Crystals of two elements, calculated Fermi velocity, density, density of states near the Fermi level and volume per atom

The Fermi velocity, density, density of states near the Fermi level and volume per atom given here for 7 crystals of two elements come from PBE+D3 calculations in Quantum ESPRESSO.

| crystal | structure | mean Fermi velocity (×10⁵ m/s) | density (g/cm³) | DOS within 0.2 eV of the Fermi level (states/eV per atom) | volume per atom (Å³) |
|---|---|---|---|---|---|
| LiAl | WC type | 9.387 | 1.838 | 0.27 | 15.32 |
| LiAl3 | Cu3Au type | 12.016 | 2.311 | 0.31 | 15.79 |
| LuSi2 | P6/mmm | 6.923 | 7.222 | 0.55 | 17.71 |
| SbI2 | I4/mmm | 5.209 | 6.125 | 0.56 | 33.94 |
| HgTe | rock salt | 8.265 | 9.794 | 0.59 | 27.82 |
| BiI2 | I4/mmm | 4.987 | 7.260 | 0.62 | 35.29 |
| InBi | rock salt | 10.553 | 8.706 | 0.67 | 30.88 |

The highest density belongs to HgTe (9.794 g/cm³), the lowest density to LiAl (1.838 g/cm³). As a rule, the density is higher where the density of states near the Fermi level is higher. The tendency fails for SbI2 compared with LuSi2: density of states near the Fermi level 0.56 states/eV per atom against 0.55 states/eV per atom, yet density 6.125 g/cm³ against 7.222 g/cm³, so its density is lower despite its higher density of states near the Fermi level.